# Computed density and band gap of crystals of 5 elements

The calculations covered 7 crystals of 5 elements. They were done in VASP 6.6.1 with PBEsol. The table records the density and band gap for each.

```
crystal,structure,density (g/cm³),band gap (eV)
Na2Ga2SiGe3O12,P1,4.60,3.16
Cs2Y2Hg2Se3S3,Cm,5.54,1.56
AlGa4InAs2P4,Cm,4.42,1.19
Zn2Cd2TeSeS2,Fmm2,5.25,0.70
Cd3Pb9Te6Se4S2,C2/m,8.05,0.42
Ba4ZnCu2HgO8,I4/mmm,6.38,0.00
Zr4HfPd2WSi8,Cm,7.55,0.00
```

Density and band gap tended to move in opposite directions. A higher density usually came with a smaller band gap. Cd3Pb9Te6Se4S2 went against this. Its density was higher than that of Ba4ZnCu2HgO8 (8.05 g/cm³ against 6.38 g/cm³). Yet its band gap was larger: 0.42 eV against 0.00 eV. Cd3Pb9Te6Se4S2 had the highest density in the table, 8.05 g/cm³. AlGa4InAs2P4 had the lowest, 4.42 g/cm³.